# Table of band gaps for crystals that contain strontium

The table lists the band gaps of 8 crystals that contain strontium, calculated with LDA in GPAW. Structural relaxation had been carried out separately, with PBE. The mean atomic mass comes from the formula, not from the calculations.

```
crystal,structure,band gap (eV),mean atomic mass (u)
SrMgTi2O6,I4mm,2.46,30.4
SrHfAl2O6,Imm2,3.94,41.6
BaSrTi2O6,Fm-3m,1.70,41.7
SrZr2SnO6,P4/mmm,2.74,48.5
SrLi2PbN2,Fmmm,0.00,56.1
SrAl2Ga2,Imm2,0.00,56.2
SrAlGe,P-6m2,0.00,62.4
Sr2TiBiSe6,P4/mmm,0.00,90.6
```

Crystals with a larger band gap tend to have a lower mean atomic mass. An exception is SrHfAl2O6: its band gap is larger than that of SrMgTi2O6 (3.94 eV against 2.46 eV), yet its mean atomic mass is higher (41.6 u against 30.4 u). For the 4 crystals that contain oxygen, the band gap averages 2.71 eV. The remaining crystals average 0.00 eV.

As is usual for LDA, the calculated band gaps tend to be smaller than measured ones.